Here are 13 crystals that contain sulfur, with their effective electron mass, effective hole mass, band gap and volume per atom as calculated with PBE using VASP.

| crystal | electron mass (mₑ) | hole mass (mₑ) | band gap (eV) | volume per atom (Å³) |
|---|---|---|---|---|
| Sc3AlGa4S12 (R3) | 0.27 | 0.62 | 1.27 | 19.790 |
| TiAg2WS6 (R3) | 0.61 | 0.88 | 0.35 | 19.871 |
| ZrHfS4 (I4_1/a) | 0.34 | 0.51 | 1.07 | 20.900 |
| MgZn4SeS4 (R3m) | 0.17 | 0.59 | 1.71 | 21.404 |
| K3SO2 (P3) | 0.68 | 3.05 | 1.71 | 23.188 |
| BeCd3SeS3 (P3m1) | 0.14 | 0.42 | 0.99 | 23.990 |
| Zn3TeSeS (Imm2) | 0.10 | 0.23 | 0.98 | 24.265 |
| HfSn3S8 (R-3m) | 0.45 | 1.04 | 0.72 | 24.273 |
| Mg3Cd3TeS5 (P31m) | 0.18 | 0.46 | 1.65 | 26.030 |
| Mg3Cd3Se5S (P31m) | 0.13 | 0.37 | 1.33 | 27.660 |
| Sc4CdAs4S (R3m) | 3.81 | 2.15 | 1.41 | 28.229 |
| KS (P-62m) | 0.52 | 1.95 | 1.48 | 31.491 |
| Pb5Te4S (R3m) | 0.42 | 0.77 | 0.57 | 44.237 |

Looking at effective hole mass alone, K3SO2 leads with 3.05 mₑ, and Zn3TeSeS trails with 0.23 mₑ. As a rule, effective electron mass and effective hole mass rise together in this table. Not every pair fits. With an effective electron mass of 0.61 mₑ, TiAg2WS6 is ahead of HfSn3S8 at 0.45 mₑ, but its effective hole mass of 0.88 mₑ is smaller than the 1.04 mₑ of HfSn3S8. On average, the effective hole mass comes to 0.40 mₑ for the 4 crystals that contain selenium, and to 1.27 mₑ for the rest.